For 9 crystals of space group R-3m, the Fermi velocity and density of states near the Fermi level were calculated with LAK using VASP and are given below. The geometries were taken from an earlier relaxation with PBE. The mean atomic mass follows from the composition and is therefore not a calculated result.

```
crystal,mean atomic mass (u),mean Fermi velocity (×10⁵ m/s),DOS within 0.2 eV of the Fermi level (states/eV per atom)
TiWN2,64.9,6.051,0.50
NbVC2,42.0,5.006,0.41
HfNbN2,74.9,8.464,0.32
ZrMoC2,52.8,5.346,0.30
MnCuS2,45.7,5.985,0.29
MnCuSe2,69.1,6.705,0.27
MnCuTe2,93.4,8.137,0.27
Nb2CO,53.5,7.917,0.27
Nb2BO,53.2,7.716,0.26
```

With 8.464 ×10⁵ m/s, the Fermi velocity of HfNbN2 is the highest in the table. That of NbVC2, 5.006 ×10⁵ m/s, is the lowest. A general tendency is observed for the Fermi velocity and the mean atomic mass to rise together. An exception is formed by Nb2CO and MnCuSe2: Nb2CO has the higher Fermi velocity (7.917 ×10⁵ m/s against 6.705 ×10⁵ m/s), yet its mean atomic mass is lower (53.5 u against 69.1 u). In the series MnCuS2 5.985 ×10⁵ m/s, MnCuSe2 6.705 ×10⁵ m/s, MnCuTe2 8.137 ×10⁵ m/s, one element is replaced by the next one down its group, and the Fermi velocity rises at each step.